We calculated the band gaps of 10 crystals of space group R-3m that contain selenium with PBEsol, using SIESTA, and collected the results in the table below. The crystal structures were relaxed beforehand with PBE. The mean atomic mass is set by the formula alone, not by the calculations.

| crystal | band gap (eV) | mean atomic mass (u) |
|---|---|---|
| Pb2SeS | 0.430 | 131.36 |
| Ge2TeSe | 0.301 | 87.96 |
| Pb2TeSe | 0.626 | 155.24 |
| Cd2SeS | 0.000 | 83.96 |
| Sn2TeSe | 0.000 | 111.00 |
| Mg2SeS | 1.915 | 39.91 |
| Zn2SeS | 0.000 | 60.45 |
| Cd2TeSe | 0.000 | 107.85 |
| SnPb4Se3S2 | 0.247 | 124.85 |
| Hg2SeS | 0.000 | 128.05 |

The band gap and the mean atomic mass show no clear relation in this table.